## Values of minimum optical phonon frequency, transverse speed of sound and maximum zone-centre phonon frequency without LO shift in crystals of four elements

The table covers 12 crystals of four elements. Their minimum optical phonon frequency, transverse speed of sound and maximum zone-centre phonon frequency without LO shift were obtained from calculations with PET-MAD-S 1.6 in UPET. The mean atomic mass is not a result of the calculations. It follows from the formula.

```
crystal       structure  min. optical phonon at Γ (cm⁻¹)  mean atomic mass (u)  transverse speed of sound (km/s)  max. phonon at Γ, no LO shift (cm⁻¹)
MgPbTeSe            R3m                               58                   110                               1.9                                 204.5
Zr3Hf2TiN6           Cm                              102                    64                               3.8                                 540.5
CdSnAsP      I2_12_12_1                               53                    84                               2.2                                 316.0
YScAl2N4            R3m                              140                    30                               5.4                                 733.9
Hf3Ti3CN5          P2/m                              105                    63                               3.9                                 671.2
AlCuSeS            Pmm2                               84                    50                               2.7                                 424.9
AlIn4As4P           R3m                               34                    82                               2.3                                 366.3
ScAlGaN3           I4mm                              146                    31                               5.5                                 744.6
CaMgNF            I-4m2                               38                    24                               4.3                                 549.8
Y3Sc3AlN7            Cm                              116                    38                               4.9                                 645.3
Mg2Cd4Te5Se        Pmm2                               24                   101                               1.6                                 288.1
Ir2RuWO8           Cmm2                              128                    66                               3.1                                 747.2
```

- The transverse speed of sound ranges from 1.6 km/s for Mg2Cd4Te5Se to 5.5 km/s for ScAlGaN3.
- Mean atomic mass and transverse speed of sound mostly move in opposite directions in this set.
- Zr3Hf2TiN6 has a higher mean atomic mass than AlCuSeS, 64 u against 50 u, but a higher transverse speed of sound, 3.8 km/s against 2.7 km/s. This runs against the trend.
- Crystals that contain scandium, 3 in total, average 5.3 km/s in transverse speed of sound. The remaining crystals average 2.9 km/s.